Silicon-doped crystals: maximum gap near the Fermi level and substitution energy

This page collects calculated values of maximum gap near the Fermi level and substitution energy for 11 silicon-doped crystals. All calculations were carried out in GPAW 26.7.0 with PBEsol.

| crystal | crystal structure | defect | max. gap near the Fermi level (eV) | substitution energy (eV) |
|---|---|---|---|---|
| AlF3 | R-3c | Si-doped, cell of 32 atoms | 5.651 | 5.654 |
| HfO2 | P4_2/nmc | Si-doped, cell of 24 atoms | 4.232 | 2.897 |
| ZrHf3O8 | I-42m | Si-doped, cell of 24 atoms | 4.102 | 2.904 |
| Mg3ZnGe2O8 | R-3m | Si-doped, cell of 28 atoms | 2.610 | -2.832 |
| MoPO5 | P4/n | Si-doped, cell of 28 atoms | 2.122 | -1.385 |
| B12AsP | R3m | Si-doped, cell of 56 atoms | 2.075 | 3.833 |
| AlCuO2 | R-3m | Si-doped, cell of 28 atoms | 1.507 | 2.637 |
| AlGa4P5 | R3m | Si-doped, cell of 30 atoms | 1.265 | 2.312 |
| La2O3 | P-3m1 | Si-doped, cell of 30 atoms | 1.022 | 8.399 |
| GeBiSbTe4 | – | Si-doped, sheet, cell of 28 atoms | 0.541 | 0.636 |
| AlGaSbAs | R3m | Si-doped, cell of 28 atoms | 0.447 | 1.313 |

Comparing the maximum gap near the Fermi level with the substitution energy across the table reveals no consistent pattern. Only neutral defects are treated, and the energies assume that atoms are exchanged with the pure elements.